Listed here are 10 films that contain sulfur with their ionisation energy and electron affinity. All values were calculated with WC in Quantum ESPRESSO. The crystal structures were relaxed with PBE before these calculations.

```
crystal,crystal structure,film,ionisation energy (eV),electron affinity (eV)
MgMnS2(010),Cm,7.3 Å,5.1,4.513
Rh4Ir2S9(0001),–,"8 Å, Ir at the surface",5.3,5.178
Rh2S3(0001),–,"8 Å, Rh at the surface",5.2,4.971
Pb2SeS(100),Pmmn,8.6 Å,4.7,3.499
RuGeS(100),Pmn2_1,7.4 Å,4.6,4.526
SnPbTeS(010),Cm,4.4 Å,4.7,3.482
Sc2CS(11-20),P3m1,5.7 Å,3.5,2.470
Lu2SO2(0001),–,"12 Å, S at the surface",7.2,4.979
In2Rh4S9(0001),–,"8 Å, In at the surface",5.3,4.369
Hf2P2S(10-11),P-3m1,6.2 Å,3.8,3.289
```

Crystals with a larger electron affinity mostly have a higher ionisation energy as well. Compared with In2Rh4S9(0001), RuGeS(100) has the larger electron affinity (4.526 eV against 4.369 eV), but its ionisation energy, 4.6 eV, is lower than the 5.3 eV of In2Rh4S9(0001).